### Calculated electron affinity and minimum direct gap of sheets that contain tellurium

Using GPAW 26.7.0 with HSE06@PBE, we obtained the electron affinity and minimum direct gap of 9 sheets that contain tellurium, listed below. The geometries used here come from earlier relaxations with r2SCAN+rVV10.

<table>
<tr><th>crystal</th><th>form</th><th>electron affinity (eV)</th><th>minimum direct gap (eV)</th></tr>
<tr><td>WTe2</td><td>2 layers</td><td>3.29</td><td>1.4</td></tr>
<tr><td>Sn2TeSe</td><td>2 layers</td><td>3.31</td><td>1.2</td></tr>
<tr><td>MoTe2</td><td>parallel, Te over Te</td><td>3.43</td><td>1.5</td></tr>
<tr><td>WMoTe3Se</td><td>2 layers</td><td>3.59</td><td>1.5</td></tr>
<tr><td>MoTe4Br</td><td>2 layers</td><td>3.75</td><td>1.4</td></tr>
<tr><td>GeBiSbTe4</td><td>2 layers</td><td>4.02</td><td>0.9</td></tr>
<tr><td>GeSnSb4Te8</td><td>2 layers</td><td>4.04</td><td>0.7</td></tr>
<tr><td>SnBiSbTe4</td><td>2 layers</td><td>4.19</td><td>0.7</td></tr>
<tr><td>BiSb5Te6Se3</td><td>2 layers</td><td>4.28</td><td>0.8</td></tr>
</table>

The electron affinity and the minimum direct gap broadly move in opposite directions: where the electron affinity is larger, the minimum direct gap is mostly smaller. For MoTe2 and WTe2 the pattern is reversed: MoTe2 leads in electron affinity (3.43 eV against 3.29 eV), yet its minimum direct gap is larger (1.5 eV against 1.4 eV). We see the same departure for WMoTe3Se compared with Sn2TeSe. The electron affinity is larger for WMoTe3Se (3.59 eV against 3.31 eV), yet the minimum direct gap is larger for WMoTe3Se (1.5 eV against 1.2 eV). On average, the minimum direct gap is 0.8 eV for the 4 crystals that contain antimony and 1.4 eV for the others.